Calculated volume per atom, formation energy and Fermi velocity of crystals that contain silicon

This entry collects the volume per atom, formation energy and Fermi velocity of 10 crystals that contain silicon. The values are results of PBEsol calculations performed with GPAW.

\begin{tabular}{lrrrr}
\hline
crystal & structure & volume per atom (Å³) & formation energy (eV/atom) & mean Fermi velocity (×10⁵ m/s) \\
\hline
InAgSi & I4mm & 18.69 & 0.25 & 10.464 \\
TiNbSiC & R3m & 13.31 & -0.66 & 4.244 \\
NiIrSiGe & P4mm & 13.24 & -0.39 & 4.753 \\
NbWSiC & P3m1 & 12.98 & -0.21 & 2.985 \\
TiVSiC & R3m & 12.04 & -0.62 & 2.814 \\
HfWSiC & R3m & 14.04 & -0.36 & 3.865 \\
TiIrSi2 & Pmmm & 13.53 & -0.60 & 4.323 \\
SiSn2Pb & R3m & 32.08 & 0.23 & 6.074 \\
TiTaSiGe & Pmm2 & 15.44 & -0.40 & 4.948 \\
RuSi & rock salt & 14.20 & 0.01 & 3.652 \\
\hline
\end{tabular}

The values of Fermi velocity lie between 2.814 ×10⁵ m/s, found for TiVSiC, and 10.464 ×10⁵ m/s, found for InAgSi. As a rule, the Fermi velocity and the volume per atom rise together in this table, although individual crystals may depart from this. Compare NiIrSiGe and RuSi: the Fermi velocity is higher for NiIrSiGe (4.753 ×10⁵ m/s against 3.652 ×10⁵ m/s), whereas the volume per atom of NiIrSiGe is smaller (13.24 Å³ against 14.20 Å³). This does not follow the tendency. A mean Fermi velocity of 3.477 ×10⁵ m/s is found for the 4 crystals that contain carbon, and one of 5.702 ×10⁵ m/s for all other crystals in the table.